Listed here are the distance to the site's neighbours and change in volume per atom of 9 point defects in crystals that contain gold. All values were obtained from r2SCAN calculations run in the unnamed plane-wave code.

| crystal | crystal structure | defect | mean distance to neighbours (Å) | change in volume (%) |
|---|---|---|---|---|
| RbAu | CsCl type | Zn-doped, cell of 32 atoms | 3.682 | 0.564 |
| AuPdSn8 | C222 | Bi-doped, cell of 30 atoms | 3.054 | 0.664 |
| Nb3Au2 | I4/mmm | V-doped, cell of 25 atoms | 3.001 | -1.007 |
| In2Au | antifluorite | 3.12% Ag | 2.915 | -0.137 |
| Au | fcc | Ir-doped, cell of 27 atoms | 2.884 | -0.740 |
| Sc2Au2GeSn | P-4m2 | Zr-doped, cell of 24 atoms | 2.726 | 0.270 |
| CsAuO | I4/mmm | 8.33% F | 2.719 | 1.014 |
| MgAu2Sn2Pb | R3m | 7.14% Ge | 2.671 | -0.607 |
| BeAu | P2_13 | Ag-doped, cell of 32 atoms | 2.567 | 0.019 |

In this set of crystals, change in volume per atom and distance to the site's neighbours do not appear to be related in any clear way.